Listed here are 14 oxygen vacancies with their defect formation energy and outward shift of the neighbours. The values were calculated with PBE, using Quantum ESPRESSO.

| crystal | crystal structure | defect | defect formation energy (eV) | mean outward shift of neighbours (Å) |
|---|---|---|---|---|
| V2Mn2O7 | C2/m | O vacancy (2-fold site), cell of 32 atoms | 3.97 | 0.4 |
| ZnBeO2 | P3m1 | O vacancy (next to 1 Be), cell of 35 atoms | 2.97 | 0.3 |
| Ba3Ti2TaO9 | P4/mmm | O vacancy (site 4 of 4), cell of 29 atoms | 5.82 | 0.2 |
| BaSrTi2O6 | P4mm | O vacancy (site 1 of 4), cell of 29 atoms | 5.31 | 0.1 |
| Ba2TaBiO6 | I4/m | O vacancy (5-fold site), cell of 29 atoms | 4.62 | 0.1 |
| SrLi2Nb2O7 | Cmcm | O vacancy (site 2 of 4), cell of 23 atoms | 5.47 | 0.1 |
| ZrHf2TiO8 | Pm | O vacancy (next to 2 Hf and 1 Zr), cell of 23 atoms | 5.90 | 0.0 |
| ScTaO4 | Cmmm | O vacancy (next to 1 Sc and 2 Ta), cell of 23 atoms | 6.28 | 0.0 |
| Bi2SeO2 | I4/mmm | O vacancy, cell of 24 atoms | 3.16 | 0.0 |
| Al2GaInO6 | P-3m1 | O vacancy (next to 3 Al), cell of 29 atoms | 6.05 | 0.0 |
| MgZn5O6 | P3m1 | O vacancy (site 3 of 6), cell of 35 atoms | 5.21 | -0.1 |
| KNb2CuO6 | R32 | O vacancy (3-fold site), cell of 39 atoms | 4.44 | -0.2 |
| SiGeO4 | C222_1 | O vacancy (site 2 of 2), cell of 23 atoms | 3.86 | -0.3 |
| TiSiO4 | P2 | O vacancy (site 4 of 6), cell of 35 atoms | 5.31 | -0.3 |

The defect formation energy ranges from 2.97 eV for the O vacancy in ZnBeO2 to 6.28 eV for the O vacancy in ScTaO4. No consistent connection between the outward shift of the neighbours and the defect formation energy can be seen among these crystals. The defects are neutral, and their energies are for atoms exchanged with the pure elements.